## Bulk modulus, band gap and mean nearest-neighbour distance across crystals that contain lithium

We calculate the bulk modulus, band gap and mean nearest-neighbour distance of 10 crystals that contain lithium with PBEsol, running VASP, and collect the results in this table. The mean atomic mass does not come from the calculations. It follows directly from the formula.

```
crystal,bulk modulus (GPa),band gap (eV),mean atomic mass (u),mean nearest-neighbour distance (Å)
Li2S (antifluorite),42.49,3.203,15.3,2.45
LiMg2 (P6_3/mmc),29.40,0.000,18.5,3.06
Li5BrCl4 (Immm),33.65,5.513,25.6,2.52
KLiS (P6_3/mmc),29.36,2.784,26.0,2.69
LiYS2 (I-42d),33.63,2.834,40.0,2.50
LiLuF4 (P2/c),91.48,6.767,43.0,1.96
K4Li4Te3S (I4mm),20.75,2.461,49.9,2.88
LiLuO2 (I4_1/amd),109.55,3.929,53.5,2.17
Li3TaTe2Se2 (Cmm2),9.22,1.969,76.9,2.52
LiGaHg2Te4 (I-4),34.95,0.494,123.5,2.69
```

The band gap and the mean nearest-neighbour distance tend to move in opposite directions: a larger band gap usually comes with a smaller mean nearest-neighbour distance. Li5BrCl4 breaks the pattern relative to Li2S. Its band gap is larger (5.513 eV against 3.203 eV), while its mean nearest-neighbour distance is larger (2.52 Å against 2.45 Å). LiLuF4 shows the smallest mean nearest-neighbour distance (1.96 Å), while LiMg2 shows the largest (3.06 Å).